The values in the following table, the electron affinity, ionisation energy and band gap of 9 films that contain silicon, were obtained from rev-vdW-DF2 calculations in CP2K. The geometries were taken from an earlier relaxation with PBEsol, a method different from the one used here.

| crystal | crystal structure | film | electron affinity (eV) | ionisation energy (eV) | band gap (eV) |
|---|---|---|---|---|---|
| HfNiSi(110) | half-Heusler | 4.0 Å | 3.9 | 4.1 | 0.21 |
| SiGe(100) | Iba2 | 6.8 Å, H-capped | 3.8 | 4.4 | 0.61 |
| SiGe3(10-10) | P6_3mc | 13.7 Å, H-capped | 3.4 | 4.0 | 0.62 |
| SiGe3Sn2(11-20) | P3m1 | 8.4 Å, H-capped | 3.7 | 4.7 | 0.97 |
| Si3N4(0001) | P6_3/m | 4.4 Å | 4.7 | 6.0 | 1.24 |
| MgSiN2(110) | I-42d | 4.9 Å | 3.3 | 5.3 | 1.92 |
| SiC(10-10) | wurtzite | 13.3 Å, H-capped | 2.4 | 5.1 | 2.73 |
| Y2Si2O7(010) | P2_1/c | 5.4 Å | 2.9 | 6.5 | 3.63 |
| SiO2(001) | P4_12_12 | 8.8 Å | 4.3 | 8.3 | 3.98 |

Crystals with a larger band gap tend to have a higher ionisation energy as well. SiC(10-10) and Si3N4(0001) provide a counterexample. The band gap of SiC(10-10) is larger (2.73 eV against 1.24 eV), but the ionisation energy of SiC(10-10) is lower (5.1 eV against 6.0 eV). Of the crystals in the table, SiO2(001) has the highest ionisation energy, at 8.3 eV, while SiGe3(10-10) has the lowest, at 4.0 eV.